For this report, the surface energy and mean nearest-neighbour distance of 9 films that contain lanthanum were calculated with MACE-MPA-0+D3(BJ) using MACE, and the results are collected in the following table.

| crystal | crystal structure | film | surface energy (J/m²) | mean nearest-neighbour distance (Å) |
|---|---|---|---|---|
| La2O3(0001) | P-3m1 | 18.1 Å | 0.977 | 2.4228 |
| LaCuSO(100) | P4/nmm | 8.0 Å | 1.091 | 2.2718 |
| La2CdSnO6(001) | P2_1/c | 9.0 Å | 1.121 | 2.1463 |
| LaNbO4(010) | C2/c | 17.1 Å | 1.166 | 1.9793 |
| La2SO2(11-20) | P-3m1 | 6.0 Å | 1.188 | 2.4350 |
| LaSbO4(010) | Pbcn | 19.4 Å | 1.329 | 2.0436 |
| LaLuO3(001) | Pnma | 5.8 Å | 1.503 | 2.1725 |
| LaScAl2O6(100) | Imm2 | 8.0 Å | 1.857 | 1.9501 |
| La2Si3N4O3(100) | P-42_1m | 11.7 Å | 2.404 | 1.7775 |

Crystals with a larger mean nearest-neighbour distance tend to have a lower surface energy, although this is a general tendency and not a strict rule. LaLuO3(001) does not follow this trend, however: its mean nearest-neighbour distance is larger than that of LaNbO4(010) (2.1725 Å against 1.9793 Å), yet its surface energy, 1.503 J/m², is higher than the 1.166 J/m² of LaNbO4(010). Of all the crystals in the table, La2Si3N4O3(100) has the highest surface energy at 2.404 J/m², while La2O3(0001) has the lowest surface energy at 0.977 J/m².